The table below covers 14 crystals of three elements. Its columns give the density of states near the Fermi level, maximum atomic spin moment and degree of spin polarisation near the Fermi level. None of these values was measured. They come from revPBE calculations in FLEUR. The crystal structures were relaxed beforehand with a different method, PBEsol.

| crystal | DOS within 0.2 eV of the Fermi level (states/eV per atom) | max. spin moment of an atom (μB) | degree of spin polarisation (%) |
|---|---|---|---|
| FeCuCl4 (Cmmm) | 0.672 | 3.69 | 2.35 |
| BaCoS2 (P4/nmm) | 0.678 | 0.18 | 9.73 |
| Mn3GaN (Pm-3m) | 0.661 | 0.96 | 29.90 |
| MnGaCo2 (Heusler) | 0.535 | 2.63 | 74.48 |
| LiTiTe2 (P-3m1) | 0.473 | 0.55 | 20.22 |
| Fe3SbO6 (R3) | 0.743 | 3.51 | 19.88 |
| Fe2CoNi (I-4m2) | 0.806 | 2.60 | 48.95 |
| FeCoB2 (I-4m2) | 0.529 | 1.52 | 44.31 |
| Fe4Co3Rh (P4/mmm) | 0.784 | 2.87 | 61.31 |
| Mn3InN (Pm-3m) | 0.797 | 1.09 | 29.20 |
| Mn3SnN (Pm-3m) | 0.783 | 0.87 | 13.89 |
| In2CoCu (P-6m2) | 0.660 | 0.91 | 24.45 |
| CaCo2P2 (I4/mmm) | 0.533 | 0.55 | 30.59 |
| MnCo2Ge (Heusler) | 0.312 | 2.97 | 98.42 |

There is no clear link between the degree of spin polarisation near the Fermi level and the density of states near the Fermi level here.